Table of band gaps for crystals of two elements

The values of band gaps in this table are calculated, not measured. They come from HSE06 runs in VASP 6.6.1 for 10 crystals of two elements. All calculations start from structures that had been relaxed with PBE. The mean atomic mass needs no calculation. The formula fixes it.

| crystal | structure | band gap (eV) | mean atomic mass (u) |
|---|---|---|---|
| AlP | zinc blende | 2.357 | 29 |
| B2Te5 | I4/m | 1.309 | 94 |
| MnO2 | fluorite | 0.000 | 29 |
| PdAs2 | Pa-3 | 0.000 | 85 |
| InF3 | ReO3 type | 5.949 | 43 |
| Sn3Se2 | P2_1/m | 0.000 | 103 |
| Sn3Te2 | P2_1/m | 0.000 | 122 |
| ScSb | P6_3/mmc | 0.000 | 83 |
| CO2 | R32 | 8.036 | 15 |
| Na2O | Pn-3m | 1.768 | 21 |

- Sorting by band gap roughly sorts by mean atomic mass in the opposite direction. The match is not exact.
- B2Te5 has a larger band gap than MnO2, at 1.309 eV against 0.000 eV. Yet its mean atomic mass is higher, at 94 u against 29 u.
- InF3 and Na2O form a further exception. InF3 has the larger band gap, 5.949 eV against 1.768 eV, yet its mean atomic mass is higher, 43 u against 21 u.